The table lists 9 films with (100) faces with their mean nearest-neighbour distance and surface energy. I calculated all values with PET-OMat-S in UPET 0.3.1.

```
crystal         crystal structure    film  mean nearest-neighbour distance (Å)  surface energy (J/m²)
YB4(100)                   P4/mbm  14.0 Å                                 1.89                   2.24
TaMnSi4(100)                 C2/m  11.7 Å                                 2.48                   1.36
Al3In2P5(100)                Imm2   8.0 Å                                 2.39                   0.74
La2InNi2(100)              P4/mbm  15.0 Å                                 2.75                   0.95
CsFeMoP2(100)               I-4m2   3.9 Å                                 2.53                   0.89
Ga2O3(100)                   C2/m   6.0 Å                                 1.89                   0.41
Hg5Te3Se2(100)               Imm2   6.9 Å                                 2.73                   0.13
MnP(100)                     Pnma   7.8 Å                                 2.29                   2.29
AlInAsP(100)               Pmn2_1   4.1 Å                                 2.41                   0.52
```

The highest surface energy in the table belongs to MnP(100), at 2.29 J/m², and the lowest to Hg5Te3Se2(100), at 0.13 J/m². I find no clear link between the surface energy and the mean nearest-neighbour distance for these crystals.